Density, shear modulus, bulk modulus and lattice parameter a for a set of crystals with the rock-salt structure

This table holds 13 crystals with the rock-salt structure. For each one it gives the density, shear modulus, bulk modulus and lattice parameter a, as calculated with PBE in VASP.

```
crystal  density (g/cm³)  shear modulus (GPa)  bulk modulus (GPa)  a (Å)
TlI                6.081                  5.9               13.54  7.126
TlBr               6.077                  6.5               16.23  6.773
TlCl               5.731                  7.0               18.24  6.526
RbCl               2.671                  7.7               14.30  6.699
SnO                6.672                 24.0               92.67  5.118
BiSb               8.395                 26.7               51.35  6.396
ScBi               7.681                 30.6               58.72  6.033
PdS                7.131                 32.0              125.09  5.053
SrS                3.569                 32.4               48.61  6.062
MnS                4.386                 40.0               53.03  5.097
TaAs              11.611                 42.8              156.30  5.270
LaP                5.098                 44.7               72.65  6.049
LiF                2.576                 48.3               68.96  4.059
```

Crystals with a higher bulk modulus mostly have a smaller lattice parameter a. There are exceptions. Compare TaAs and LiF: bulk modulus 156.30 GPa and 68.96 GPa, lattice parameter a 5.270 Å and 4.059 Å. Here the crystal with the higher bulk modulus has the larger lattice parameter a, against the trend. A further case does not fit either. For LaP the bulk modulus is 72.65 GPa, and for MnS it is 53.03 GPa. The bulk modulus of LaP is therefore higher. Its lattice parameter a, however, is larger: 6.049 Å for LaP and 5.097 Å for MnS. The series TlCl 6.526 Å, TlBr 6.773 Å, TlI 7.126 Å replaces one element by heavier members of its group. The lattice parameter a rises each time.